VASP 6.6.1 was used with r2SCAN to calculate minimum direct gap, density and mean nearest-neighbour distance. The calculations cover 12 crystals of space group I4/mmm that contain chlorine. The table below gives the results. Unlike the other values, the mean atomic mass requires no calculation. The formula determines it.

| crystal | mean atomic mass (u) | minimum direct gap (eV) | density (g/cm³) | mean nearest-neighbour distance (Å) |
|---|---|---|---|---|
| Tl2CdCl4 | 95 | 3.526 | 5.182 | 2.73 |
| Cs2Sn2BrCl5 | 76 | 0.829 | 3.583 | 3.02 |
| Na5Cl4F | 28 | 5.042 | 2.084 | 2.56 |
| CsAuCl3 | 87 | 0.798 | 4.761 | 2.61 |
| Na3ScCl4F2 | 29 | 5.000 | 1.637 | 2.35 |
| Cs2SiCl2F4 | 49 | 6.208 | 3.621 | 2.18 |
| Li3ScCl4F2 | 25 | 4.846 | 1.629 | 2.16 |
| Cd4CCl4 | 67 | 1.351 | 5.731 | 2.59 |
| Rb2SnBr4Cl2 | 76 | 1.911 | 3.832 | 2.81 |
| Ca2ZnCl2O2 | 35 | 3.655 | 3.586 | 2.33 |
| Cu5Cl4F | 48 | 0.894 | 4.807 | 2.31 |
| Cs2CdCl4 | 74 | 4.187 | 3.634 | 2.87 |

The mean atomic mass and the density mostly rise together. Where the mean atomic mass is higher, the density is usually higher too. Compare Cs2Sn2BrCl5 with Cu5Cl4F. The mean atomic mass is 76 u for Cs2Sn2BrCl5 and 48 u for Cu5Cl4F, so it is higher for Cs2Sn2BrCl5. The density is 3.583 g/cm³ for Cs2Sn2BrCl5 and 4.807 g/cm³ for Cu5Cl4F, which is lower for Cs2Sn2BrCl5. More room per atom explains why Cs2Sn2BrCl5 is less dense than Cu5Cl4F. The volume per atom is 35.24 Å³ for Cs2Sn2BrCl5 and 16.53 Å³ for Cu5Cl4F. This outweighs the heavier atoms of Cs2Sn2BrCl5. For Cd4CCl4, the density is 5.731 g/cm³. No other crystal in the table reaches this value. At the other end, Li3ScCl4F2 has the lowest density, 1.629 g/cm³. Calculations of this kind do not establish that a crystal can be made. Some of the crystals here exist only on paper.